# Volume per atom, density of states near the Fermi level and formation energy across a set of crystals of space group F-43m

Below, volume per atom, density of states near the Fermi level and formation energy for 10 crystals of space group F-43m. All of it was calculated in VASP 6.6.1 at the PBE level.

| crystal | volume per atom (Å³) | DOS within 0.2 eV of the Fermi level (states/eV per atom) | formation energy (eV/atom) |
|---|---|---|---|
| HfRu5 | 15.5 | 1.755 | 0.1210 |
| RbSe4I | 48.5 | 1.680 | 0.1253 |
| NbNiWMo | 15.3 | 1.229 | 0.1029 |
| ScPd5 | 16.7 | 0.828 | -0.4121 |
| ZrPd5 | 16.6 | 0.729 | -0.4174 |
| ScTiIr6B | 14.2 | 0.340 | -0.7355 |
| Li2CuGe | 13.3 | 0.265 | -0.3275 |
| Li2AuBi | 19.6 | 0.132 | -0.4499 |
| BaGaCuH6 | 12.0 | 0.125 | -0.0401 |
| Na2CdGe | 22.2 | 0.122 | -0.0981 |

There is no clear pattern between volume per atom and density of states near the Fermi level across these crystals. The largest volume per atom belongs to RbSe4I, at 48.5 Å³, and the smallest volume per atom to BaGaCuH6, at 12.0 Å³.

Whether all of these crystals can be made is not something these calculations show. Some exist only on paper so far.